This memo covers 8 point defects in crystals that contain oxygen. For each one the table gives maximum atomic spin moment and gap between filled and empty levels, as calculated with PBE in CP2K. The crystal structures had been relaxed beforehand with PBEsol.

```
crystal   crystal structure                                            defect  max. spin moment of an atom (μB)  gap between filled and empty levels (eV)
ZnCr2O4              spinel                      Cr vacancy, cell of 27 atoms                             3.015                                     0.000
ZrTi3O8                  Pm                         V-doped, cell of 24 atoms                             0.970                                     0.444
Na3BiO4                Cmmm  12.5% N, −0.8% biaxial strain in the (001) plane                             0.906                                     0.524
SiO2                   Ima2                                           12.5% N                             0.819                                     0.974
Al2O3                  C2/m        Al vacancy (6-fold site), cell of 29 atoms                             0.589                                     0.000
Li7NbO6                  R3                        Hg-doped, cell of 28 atoms                             0.479                                     0.000
BaTiO3                  R3m                      Ti vacancy, cell of 34 atoms                             0.266                                     0.000
Ba4Ta2O9             P6_3/m        Ba vacancy (site 3 of 3), cell of 29 atoms                             0.253                                     0.096
```

Knowing the gap between filled and empty levels of a crystal here tells you little about its maximum atomic spin moment.